# Crystals that contain iodine compared by minimum optical phonon frequency and band gap

Collected here are 13 crystals that contain iodine together with their minimum optical phonon frequency and band gap, as calculated in VASP 6.6.1 with PBEsol.

| crystal | structure | min. optical phonon at Γ (cm⁻¹) | band gap (eV) |
|---|---|---|---|
| CaCdAsI | P-6m2 | -61.6 | 0.00 |
| CsMgI3 | P6_3/mmc | 16.6 | 3.03 |
| SrCdAsI | Pmm2 | 19.1 | 0.82 |
| Ba2NaIO6 | Fm-3m | 21.5 | 2.45 |
| Ca3AsI3 | Pm-3m | 23.0 | 1.18 |
| CaHgAsI | Pmm2 | 23.6 | 1.13 |
| Rb2AgI3 | P-3m1 | 33.3 | 2.30 |
| BaPI | Cc | 37.0 | 0.18 |
| NaIO2F2 | Cmcm | 44.2 | 4.17 |
| BaNa2IN | P4/mmm | 48.4 | 0.00 |
| Ba2IN | R-3m | 51.1 | 0.99 |
| LuBi2IO4 | P4/mmm | 58.6 | 1.45 |
| BaIBr | half-Heusler | 79.1 | 3.98 |

For these crystals, there is no evident connection between the minimum optical phonon frequency and the band gap. If we separate the 3 crystals that contain oxygen from the rest, their mean band gap is 2.69 eV, compared with 1.36 eV for the rest. Looking at the phonon table, we read any negative frequency as an imaginary one, since that is how imaginary frequencies are recorded here, and conclude that the structure is not stable in this form.